Listed below are 6 crystals that contain molybdenum with their volume per atom, density and maximum zone-centre phonon frequency without LO shift. All values were computed with PET-OMAD-S using UPET.

```
crystal     structure  volume per atom (Å³)  density (g/cm³)  max. phonon at Γ, no LO shift (cm⁻¹)
WMoS6            P4mm                 28.37              3.5                                 529.4
Ti2AlMo       Heusler                 15.41              5.9                                 342.7
TaVMo2C4          R3m                 10.03              9.8                                 704.3
Ta2Al12WMo       Pmmm                 15.18              6.6                                 369.3
VMoC2           P-3m1                  9.61              7.4                                 678.7
VMoN2            R-3m                  9.16              7.9                                 607.9
```

A higher density generally goes with a smaller volume per atom. An exception is TaVMo2C4. With a higher density than VMoC2 (9.8 g/cm³ and 7.4 g/cm³), it has the larger volume per atom (10.03 Å³ and 9.61 Å³). Density is the mean atomic mass over the volume per atom. For TaVMo2C4 the volume per atom is larger, but the mean atomic mass, 59 u, exceeds that of VMoC2, 43 u, by enough to make TaVMo2C4 the denser crystal. Crystals that contain vanadium, 3 in number, show a mean volume per atom of 9.60 Å³, while the others show 19.65 Å³. The largest volume per atom in the table belongs to WMoS6 (28.37 Å³), the smallest to VMoN2 (9.16 Å³).